Films that contain boron and their mean nearest-neighbour distance and surface energy

Below, 9 films that contain boron are listed together with their mean nearest-neighbour distance and surface energy. All values were obtained from calculations with MACE-MPA-0 in MACE.

| crystal | crystal structure | film | mean nearest-neighbour distance (Å) | surface energy (J/m²) |
|---|---|---|---|---|
| Cr3B4(100) | Immm | 7.2 Å | 1.8969 | 3.42 |
| FeCoB(010) | Pbcm | 5.0 Å | 1.9987 | 3.17 |
| TaNiB2(001) | Pnma | 8.1 Å | 1.9802 | 2.95 |
| FeNiB2(010) | Amm2 | 8.8 Å | 1.9311 | 2.65 |
| FeCoB2(010) | Amm2 | 5.7 Å | 1.9153 | 2.56 |
| CoNiB2(100) | C2/m | 7.2 Å | 1.9345 | 2.27 |
| BSbO4(100) | I-4 | 7.2 Å | 1.5194 | 1.08 |
| AlBN2(11-20) | R3m | 8.6 Å | 1.5999 | 1.02 |
| B2PN(11-20) | R3m | 5.8 Å | 1.5605 | 0.39 |

Among the crystals listed, FeCoB(010) has the largest mean nearest-neighbour distance, at 1.9987 Å, and BSbO4(100) the smallest, at 1.5194 Å. Crystals with a larger mean nearest-neighbour distance tend to have a higher surface energy as well. The tendency is not followed by CoNiB2(100) and Cr3B4(100). Although the mean nearest-neighbour distance of CoNiB2(100) is larger (1.9345 Å against 1.8969 Å), its surface energy is lower than that of Cr3B4(100) (2.27 J/m² against 3.42 J/m²).